Sheets that contain sulfur: ionisation energy, electron affinity, minimum direct gap and energy above the bulk

The table below lists the ionisation energy, electron affinity, minimum direct gap and energy above the bulk of 9 sheets that contain sulfur, calculated with rev-vdW-DF2 in VASP.

| crystal | form | ionisation energy (eV) | electron affinity (eV) | minimum direct gap (eV) | energy above the bulk (J/m²) |
|---|---|---|---|---|---|
| HfSn2Se5S | single layer | 6.07 | 5.773 | 0.853 | 0.29 |
| Bi2S3 | 3 layers | 6.21 | 5.565 | 0.646 | 0.30 |
| SnS2 | 2 layers | 6.90 | 5.479 | 1.634 | 0.29 |
| ZrHf4S10 | single layer | 6.52 | 5.371 | 1.165 | 0.33 |
| Hf3Se5S | 2 layers | 5.78 | 5.239 | 1.315 | 0.33 |
| InS | single layer | 6.58 | 4.818 | 1.862 | 0.26 |
| Sn2SbS2I3 | 2 layers | 5.51 | 4.557 | 0.955 | 0.36 |
| MoS2 | single layer | 6.14 | 4.389 | 1.751 | 0.37 |
| WS2 | 2 layers | 5.55 | 4.136 | 1.852 | 0.38 |

The highest energy above the bulk in the table belongs to WS2 (0.38 J/m²), the lowest to InS (0.26 J/m²). Compare the energy above the bulk and electron affinity columns: a higher energy above the bulk tends to go with a smaller electron affinity. An exception is Bi2S3: its energy above the bulk is higher than that of InS (0.30 J/m² against 0.26 J/m²), yet its electron affinity is larger (5.565 eV against 4.818 eV).